Point defects in crystals that contain oxygen: calculated maximum atomic spin moment and maximum gap near the Fermi level

The maximum atomic spin moment and maximum gap near the Fermi level of 13 point defects in crystals that contain oxygen have been calculated with PBEsol, using SIESTA 5.4.2. The results are collected in the following table. The crystal structures had been relaxed with HSE06 before these calculations were made.

```json
[
  {"crystal": "MgTa2O6", "crystal structure": "P4_2/mnm", "defect": "P-doped, cell of 36 atoms", "max. spin moment of an atom (μB)": 0.7, "max. gap near the Fermi level (eV)": 0.67},
  {"crystal": "AlWO4", "crystal structure": "C2/m", "defect": "Br-doped, cell of 36 atoms", "max. spin moment of an atom (μB)": 0.3, "max. gap near the Fermi level (eV)": 0.70},
  {"crystal": "BaLa2PdO5", "crystal structure": "P4/mbm", "defect": "P-doped, cell of 36 atoms", "max. spin moment of an atom (μB)": 0.5, "max. gap near the Fermi level (eV)": 1.28},
  {"crystal": "MgMoO4", "crystal structure": "C2/m", "defect": "P-doped, cell of 48 atoms", "max. spin moment of an atom (μB)": 0.6, "max. gap near the Fermi level (eV)": 1.75},
  {"crystal": "Ta2O5", "crystal structure": "C2/c", "defect": "In-doped, cell of 28 atoms", "max. spin moment of an atom (μB)": 0.8, "max. gap near the Fermi level (eV)": 2.53},
  {"crystal": "CaTa4O11", "crystal structure": "P6_322", "defect": "Zr-doped, cell of 32 atoms", "max. spin moment of an atom (μB)": 0.4, "max. gap near the Fermi level (eV)": 2.87},
  {"crystal": "Si2N2O", "crystal structure": "Cmc2_1", "defect": "H-doped, cell of 60 atoms", "max. spin moment of an atom (μB)": 0.2, "max. gap near the Fermi level (eV)": 2.93},
  {"crystal": "La2MgHfO6", "crystal structure": "P2_1/c", "defect": "8.33% N", "max. spin moment of an atom (μB)": 0.6, "max. gap near the Fermi level (eV)": 3.15},
  {"crystal": "Na3InP2O8", "crystal structure": "C2/m", "defect": "Si-doped, cell of 56 atoms", "max. spin moment of an atom (μB)": 0.6, "max. gap near the Fermi level (eV)": 3.15},
  {"crystal": "HfO2", "crystal structure": "P4_2/nmc", "defect": "Bi-doped, cell of 48 atoms", "max. spin moment of an atom (μB)": 0.2, "max. gap near the Fermi level (eV)": 3.15},
  {"crystal": "NbGaO4", "crystal structure": "C2/m", "defect": "25% Zn", "max. spin moment of an atom (μB)": 0.5, "max. gap near the Fermi level (eV)": 3.25},
  {"crystal": "ZrO2", "crystal structure": "P2_1/c", "defect": "Mg-doped, cell of 24 atoms", "max. spin moment of an atom (μB)": 0.7, "max. gap near the Fermi level (eV)": 3.27},
  {"crystal": "NbAlO4", "crystal structure": "C2/m", "defect": "Sn-doped, cell of 36 atoms", "max. spin moment of an atom (μB)": 0.6, "max. gap near the Fermi level (eV)": 3.39}
]
```

The maximum atomic spin moment does not follow the maximum gap near the Fermi level in any clear way here. Of all entries, Sn-doped NbAlO4 has the largest maximum gap near the Fermi level, at 3.39 eV, while P-doped MgTa2O6 has the smallest, at 0.67 eV.